Platinum vacancies compared by outward shift of the neighbours and defect formation energy

Here we collect calculated values of the outward shift of the neighbours and defect formation energy for 15 platinum vacancies. Every value comes from SevenNet-0 calculations run in SevenNet.

\begin{tabular}{lrrrr}
\hline
crystal & crystal structure & defect & mean outward shift of neighbours (Å) & defect formation energy (eV) \\
\hline
MnPt8 & I4/mmm & Pt vacancy (next to 2 Mn and 10 Pt), cell of 26 atoms & -0.056 & 0.95 \\
Li2PtSb & F-43m & Pt vacancy, cell of 31 atoms & -0.043 & 1.06 \\
Sr2AgPtAs2 & P-6m2 & Pt vacancy, cell of 23 atoms & 0.011 & 1.07 \\
Pt4Ru & I4/mmm & Pt vacancy (next to 8 Pt and 4 Ru), cell of 24 atoms & -0.091 & 1.20 \\
TiPt3 & Cmmm & Pt vacancy (site 2 of 2), −0.5\% biaxial strain in the (110) plane, cell of 31 atoms & -0.041 & 1.35 \\
PtRu & P4/mmm & Pt vacancy, cell of 31 atoms & -0.143 & 1.45 \\
PtSi & Pnma & Pt vacancy, cell of 31 atoms & -0.090 & 1.45 \\
FeCo6Pt & P4/mmm & Pt vacancy, cell of 31 atoms & -0.058 & 1.46 \\
FeNi6Pt & Fm-3m & Pt vacancy, cell of 31 atoms & -0.069 & 1.51 \\
NaPt2 & cubic Laves & Pt vacancy, cell of 23 atoms & -0.026 & 1.72 \\
NiPtSi2 & Pmn2\_1 & Pt vacancy, cell of 31 atoms & -0.091 & 1.88 \\
Ni2PdPt & Pmmm & Pt vacancy, cell of 31 atoms & -0.047 & 1.91 \\
Ti2Pt2SiGe & R3m & Pt vacancy (next to 3 Ge, 1 Si and 4 Ti), cell of 23 atoms & -0.178 & 2.34 \\
YPt2Si2 & P4/nmm & Pt vacancy (5-fold site), cell of 29 atoms & -0.177 & 2.45 \\
CdPtF6 & R-3 & Pt vacancy, cell of 31 atoms & 0.594 & 9.32 \\
\hline
\end{tabular}

The largest outward shift of the neighbours in the table belongs to the Pt vacancy in CdPtF6, at 0.594 Å, and the smallest to the Pt vacancy in Ti2Pt2SiGe, at -0.178 Å. Knowing the outward shift of the neighbours of a crystal here tells us little about its defect formation energy. The defects are neutral, and their energies refer to atoms exchanged with the pure elements.